We calculated the density of states near the Fermi level and mean nearest-neighbour distance of 14 crystals of two elements with GAM, using VASP. The table collects the results. Mean atomic mass comes straight from the formula, not from the calculations.

| crystal | DOS within 0.2 eV of the Fermi level (states/eV per atom) | mean nearest-neighbour distance (Å) | mean atomic mass (u) |
|---|---|---|---|
| NbPt (CsCl type) | 1.60 | 2.816 | 144 |
| TaPt (CsCl type) | 1.39 | 2.808 | 188 |
| Ta4W (I4/m) | 1.00 | 2.798 | 182 |
| TiPt (CsCl type) | 1.47 | 2.757 | 121 |
| ScP (rock salt) | 0.13 | 2.645 | 38 |
| TiCu (P4/nmm) | 0.64 | 2.630 | 56 |
| Ni3Sn4 (C2/m) | 0.43 | 2.611 | 93 |
| VGa (Cmcm) | 0.64 | 2.538 | 60 |
| IrSe2 (rutile) | 1.23 | 2.508 | 117 |
| RuSe2 (rutile) | 0.61 | 2.484 | 86 |
| TiP (rock salt) | 0.63 | 2.447 | 39 |
| RuS2 (rutile) | 0.45 | 2.335 | 55 |
| IrO2 (rutile) | 0.56 | 1.982 | 75 |
| RuO2 (rutile) | 0.64 | 1.968 | 44 |

The density of states near the Fermi level ranges from 0.13 states/eV per atom for ScP up to 1.60 states/eV per atom for NbPt. Crystals with a higher density of states near the Fermi level mostly have a higher mean atomic mass too. Compare RuO2 and Ni3Sn4. The density of states near the Fermi level of RuO2 is higher, 0.64 states/eV per atom against 0.43 states/eV per atom, but its mean atomic mass is lower: 44 u against 93 u. The density of states near the Fermi level does not change monotonically down the group: RuO2 0.64 states/eV per atom, RuS2 0.45 states/eV per atom, RuSe2 0.61 states/eV per atom. Split the table: 3 crystals contain platinum. Their mean density of states near the Fermi level is 1.49 states/eV per atom, against 0.63 states/eV per atom for the rest.